## The mean nearest-neighbour distance and surface energy of films that contain phosphorus

The following table gathers 16 films that contain phosphorus. For each of them, the mean nearest-neighbour distance and surface energy were obtained by calculation with SevenNet-l3i5 in SevenNet.

```
crystal           crystal structure    film  mean nearest-neighbour distance (Å)  surface energy (J/m²)
BP(110)                 zinc blende   4.8 Å                                1.896                   1.43
MnP(001)                       Pnma  11.7 Å                                2.258                   1.67
NbP(11-20)                  WC type   8.2 Å                                2.518                   2.11
Ta2AsP(010)                    Imm2   8.5 Å                                2.526                   2.12
Al2Ga3As2P3(100)               Imm2   3.9 Å                                2.345                   0.58
In2PN(110)                   Pmc2_1  10.0 Å                                2.229                   0.57
AlB2AsP2(11-20)                P3m1   6.7 Å                                2.048                   1.01
GaInSbP(11-20)                  R3m   6.3 Å                                2.526                   0.30
Ta2BP(11-20)                   R-3m  10.0 Å                                2.290                   2.03
CaAg2P2(100)                 I4/mmm   6.3 Å                                2.504                   0.63
MoP(11-20)                  WC type   9.6 Å                                2.423                   1.68
CdGeP2(110)                   I-42d   8.1 Å                                2.384                   0.54
AlInSbP(11-20)                  R3m   4.2 Å                                2.476                   0.34
HfCu2P2(0001)                 P-3m1  12.1 Å                                2.344                   0.63
In5As4P(11-20)                  R3m   8.6 Å                                2.641                   0.44
CrP(11-20)                NiAs type   4.5 Å                                2.238                   1.80
```

In this set of crystals, knowing the surface energy tells us little about the mean nearest-neighbour distance. The two show no clear connection. Of all the crystals in the table, Ta2AsP(010) has the highest surface energy, 2.12 J/m², and GaInSbP(11-20) the lowest, 0.30 J/m².